# Effective electron mass and volume per atom for a set of crystals of four elements

Listed below are the effective electron mass and volume per atom of 9 crystals of four elements, as calculated in VASP with HSE06.

```
crystal     structure  electron mass (mₑ)  volume per atom (Å³)
TaNbIn2O8          P2                 1.1                  12.1
LiTa2AgO6          R3                 0.9                  11.6
Li8SiSnO8        Amm2                 0.7                   9.7
Zr2HfSiC4        P3m1                 0.5                  14.7
GaInAg2O4        P2/c                 0.3                  13.4
AlGa3Ag4S8         C2                 0.2                  21.6
CaInAsO        P6_3mc                 0.2                  21.4
KLiHgTe2        I-4m2                 0.1                  31.5
Zn2GaAgSe4      I-42m                 0.1                  24.1
```

A tendency can be observed for the volume per atom to be smaller in crystals whose effective electron mass is larger, though not without exceptions. The tendency does not hold for TaNbIn2O8 and Li8SiSnO8. The effective electron mass is 1.1 mₑ for TaNbIn2O8 and 0.7 mₑ for Li8SiSnO8, but the volume per atom of TaNbIn2O8, 12.1 Å³, is larger than the 9.7 Å³ of Li8SiSnO8.